For 6 crystals that contain aluminium I calculated the mean nearest-neighbour distance, density and band gap with revPBE+D3(BJ), using SIESTA 5.4.2. The results are in the table.

```
crystal            mean nearest-neighbour distance (Å)  density (g/cm³)  band gap (eV)
AlInSbAs (Pm)                                   2.5770            4.917            0.2
AlP (zinc blende)                               2.3496            2.410            1.6
ZnAl2S4 (spinel)                                2.3458            3.316            2.6
Al2CdS4 (spinel)                                2.4270            3.660            2.7
AlN (wurtzite)                                  1.8803            3.312            4.5
K2NaAlF6 (Fm-3m)                                2.0980            2.919            7.2
```

The band gap ranges from 0.2 eV for AlInSbAs to 7.2 eV for K2NaAlF6. On the whole, the band gap is smaller where the mean nearest-neighbour distance is larger. Al2CdS4 and AlP go against this. Al2CdS4 has the larger mean nearest-neighbour distance of the two, 2.4270 Å compared with 2.3496 Å, but its band gap, 2.7 eV, is larger than the 1.6 eV of AlP. I expect the band gaps here to be on the small side, as revPBE+D3(BJ) usually gives smaller gaps than measurements do.